### Calculated mean nearest-neighbour distance and effective electron mass of crystals that contain oxygen

For 10 crystals that contain oxygen, the mean nearest-neighbour distance and effective electron mass were calculated with PBEsol using GPAW 26.7.0. The results are given below. No calculation is involved in the mean atomic mass, which is determined by the formula.

| crystal | structure | mean nearest-neighbour distance (Å) | mean atomic mass (u) | electron mass (mₑ) |
|---|---|---|---|---|
| ZrHfTi6O16 | Pmmm | 1.960 | 33.9 | 1.0 |
| BaAu2O4 | I4_1/a | 2.128 | 85.0 | 2.4 |
| MgTiO3 | Cm | 1.940 | 24.0 | 2.8 |
| GeAsO3 | Fm-3m | 2.040 | 39.1 | 0.2 |
| HfSnPb2O6 | I4mm | 2.137 | 80.8 | 0.3 |
| SiGe3O8 | C2/m | 1.833 | 31.2 | 0.3 |
| Si2SnCO8 | C2 | 1.563 | 26.2 | 0.6 |
| SrLa2SnO6 | P2_1/c | 2.175 | 58.0 | 0.5 |
| ZnCdSnO4 | Imma | 2.033 | 51.5 | 0.2 |
| LaIn2BiO6 | P-3m1 | 2.167 | 67.4 | 0.6 |

For the 4 crystals that contain tin, the mean effective electron mass is 0.4 mₑ. For the remaining crystals it is 1.2 mₑ. The effective electron mass and the mean atomic mass show no clear relation in this table.